This table holds calculated volume per atom, density and minimum direct gap for 10 crystals that contain strontium. I ran the calculations in the unnamed code at the r2SCAN+rVV10 level. Unlike the other columns, the mean atomic mass comes from the formula, not from the calculations.

```
crystal             volume per atom (Å³)  density (g/cm³)  minimum direct gap (eV)  mean atomic mass (u)
Sr3Nb2CdO9 (P-3m1)                  13.8             5.67                    3.581                  47.0
SrTiO3 (P4mm)                       11.8             5.14                    2.691                  36.7
SrNb6O16 (Amm2)                     12.8             5.08                    2.876                  39.2
Sr2ZrTiO6 (Amm2)                    13.2             5.17                    3.522                  41.0
Sr2Sb2S3O2 (C2/m)                   21.6             4.68                    1.408                  60.8
Sr2ZrTiO6 (Fm-3m)                   12.9             5.27                    2.926                  41.0
SrZr2PbO6 (Pmm2)                    14.4             6.63                    3.899                  57.3
SrSnBr4 (P4/nmm)                    31.1             4.68                    3.187                  87.7
Sr2TiSnO6 (Fm-3m)                   12.5             5.79                    3.621                  43.8
Sr2ZrTiO6 (P4mm)                    13.1             5.21                    2.718                  41.0
```

In this table the largest minimum direct gap belongs to SrZr2PbO6, with 3.899 eV, and the smallest minimum direct gap to Sr2Sb2S3O2, with 1.408 eV. In most pairs of crystals, the one with the larger minimum direct gap also has the higher density. One deviation concerns SrSnBr4 and Sr2ZrTiO6 (P4mm): with 3.187 eV against 2.718 eV, SrSnBr4 has the larger minimum direct gap, yet its density, 4.68 g/cm³, is lower than the 5.21 g/cm³ of Sr2ZrTiO6 (P4mm).